Crystals with the half-Heusler structure and their density and lattice parameter a

This table presents the density and lattice parameter a of 16 crystals with the half-Heusler structure. The values were computed with LDA using SIESTA. The column for mean atomic mass follows from the formula of each crystal and does not depend on the calculations.

```
crystal  density (g/cm³)  mean atomic mass (u)  a (Å)
CdCuSb              8.34                    99   6.19
LiInSi              4.28                    50   6.15
NbCoSb              8.93                    91   5.88
ScAuSn              9.28                   120   6.37
TiIrSb             10.70                   121   6.08
TaNiSi             10.30                    89   5.57
ScNiAs              6.37                    60   5.71
LiInGe              5.32                    65   6.24
ScAuSi              8.01                    90   6.07
AlInPt              9.70                   112   6.13
BaClF               4.25                    64   6.69
ScAuGe              8.99                   105   6.15
ScNiSb              6.98                    75   5.99
TiCoSb              7.85                    76   5.78
LiCdN               6.12                    44   5.25
InIrP              10.27                   113   6.02
```

A higher mean atomic mass is usually accompanied by a higher density in this table. Not every crystal fits. ScAuGe has a higher mean atomic mass than TaNiSi (105 u against 89 u), but a lower density (8.99 g/cm³ against 10.30 g/cm³). ScAuGe has heavier atoms than TaNiSi yet is less dense. The larger volume per atom, 19.36 Å³ against 14.39 Å³, accounts for this.